Here are 10 crystals of space group P-3m1 that contain antimony together with their density of states near the Fermi level and volume per atom. These values are calculated, not measured: the method is PBEsol, and the program is the unnamed code. One column is different: the mean atomic mass is simply taken from the formula of each crystal.

| crystal | DOS within 0.2 eV of the Fermi level (states/eV per atom) | volume per atom (Å³) | mean atomic mass (u) |
|---|---|---|---|
| In2BSb3 | 0.45 | 23.46 | 100.95 |
| SrCu2Sb2 | 0.44 | 23.84 | 91.65 |
| CuAgSb2 | 0.43 | 20.93 | 103.73 |
| La3Sb2S | 0.37 | 30.38 | 115.39 |
| Sc3Sb2S | 0.35 | 21.76 | 68.41 |
| Ag2AuSb | 0.33 | 19.21 | 133.62 |
| Ag3Sb | 0.31 | 19.11 | 111.34 |
| Y3Sb2S | 0.29 | 25.72 | 90.38 |
| CaZn2Sb2 | 0.05 | 24.74 | 82.87 |
| SrZn2Sb2 | 0.04 | 26.38 | 92.38 |

There is no obvious tendency linking volume per atom and density of states near the Fermi level among these crystals. Reading down the density of states near the Fermi level column, In2BSb3 has the highest value at 0.45 states/eV per atom, and SrZn2Sb2 has the lowest at 0.04 states/eV per atom.